## Band gap, electron affinity and ionisation energy of films that contain zinc

For 9 films that contain zinc, the band gap, electron affinity and ionisation energy below were calculated with HSE06@PBE using GPAW 26.7.0. Structures had been relaxed with PBE before these calculations.

| crystal | crystal structure | film | band gap (eV) | electron affinity (eV) | ionisation energy (eV) |
|---|---|---|---|---|---|
| ZnS(10-10) | wurtzite | 10.0 Å | 3.35 | 3.482 | 6.833 |
| ZnCdSeS(11-20) | R3m | 4.1 Å | 3.18 | 3.496 | 6.681 |
| ZnBeSe2(11-20) | P3m1 | 7.7 Å | 3.61 | 2.952 | 6.562 |
| ZnCdHgS3(010) | Cm | 6.1 Å | 2.49 | 4.067 | 6.554 |
| ZnCdSe2(11-20) | R3m | 12.6 Å | 2.10 | 4.188 | 6.291 |
| Zn3SeS2(10-10) | – | 10 Å, Se at the surface | 2.76 | 3.479 | 6.236 |
| MgZnTe2(11-20) | P3m1 | 8.9 Å | 2.97 | 3.126 | 6.100 |
| ZnAs(001) | Pbca | 3.8 Å | 1.60 | 3.469 | 5.069 |
| Sr2ZnCdP2F2(100) | – | 8 Å, Cd at the surface | 1.09 | 2.909 | 4.000 |

Of these crystals, ZnBeSe2(11-20) has the largest band gap, at 3.61 eV, and Sr2ZnCdP2F2(100) the smallest band gap, at 1.09 eV. A larger band gap tends to go with a higher ionisation energy. MgZnTe2(11-20) and ZnCdHgS3(010) run against the tendency. MgZnTe2(11-20) has the larger band gap, 2.97 eV against 2.49 eV, yet the lower ionisation energy, 6.100 eV against 6.554 eV.